Calculated elastic constant C44 and longitudinal speed of sound for crystals of space group P6/mmm

For 11 crystals of space group P6/mmm, the elastic constant C44 and longitudinal speed of sound below were calculated with LDA in GPAW. Mean atomic mass comes from the formula, not from the calculations.

```
crystal  mean atomic mass (u)  C44 (GPa)  longitudinal speed of sound (km/s)
Li2Pt                    69.7      20.18                                3.73
LaCu2                    88.7      25.44                                3.79
Hf                      178.5      50.04                                3.82
Li2Zn                    26.4      11.76                                4.62
LaGa2                    92.8      61.45                                4.75
Zr                       91.2      29.32                                4.85
Ti                       47.9      54.35                                6.50
LuB2                     65.5     199.95                                6.68
TaB2                     67.5     244.60                                7.08
YB2                      36.8     180.38                                8.74
ScB2                     22.2     205.90                               11.34
```

Longitudinal speed of sound and elastic constant C44 mostly rise together here. One exception: Li2Zn has a higher longitudinal speed of sound than LaCu2 (4.62 km/s against 3.79 km/s), while its elastic constant C44 is lower (11.76 GPa against 25.44 GPa). The longitudinal speed of sound is highest for ScB2 (11.34 km/s) and lowest for Li2Pt (3.73 km/s). Averaged over the 4 crystals that contain boron, the longitudinal speed of sound is 8.46 km/s. The remaining crystals average 4.58 km/s.